Volume per atom and band gap in crystals of two elements

The volume per atom and band gap shown here were calculated for 16 crystals of two elements with GPAW at the r2SCAN+D3(BJ) level.

```
crystal	structure	volume per atom (Å³)	band gap (eV)
Li3In	Fm-3m	17.67	0.0
GaSe	zinc blende	27.93	0.0
VS2	CdI2 type	16.91	0.0
HgI	rock salt	33.35	0.0
InSe	Pnnm	26.27	1.0
CdSe	WC type	23.19	0.0
TiTe3	P2_1/m	26.87	0.0
SiBr3	C2/m	33.72	4.5
MgO	wurtzite	11.68	4.3
WS2	P6_3/mmc	17.95	1.1
MgI2	CdI2 type	34.43	4.2
BeTe	zinc blende	22.18	2.3
SrMg	CsCl type	36.20	0.0
SiO2	Fd-3m	17.12	6.1
BiI	CsCl type	32.27	0.0
SiSe2	Pa-3	19.15	0.0
```

Compared crystal by crystal, volume per atom and band gap follow no recognizable pattern. At 36.20 Å³, the volume per atom of SrMg is the largest in the table. At 11.68 Å³, that of MgO is the smallest.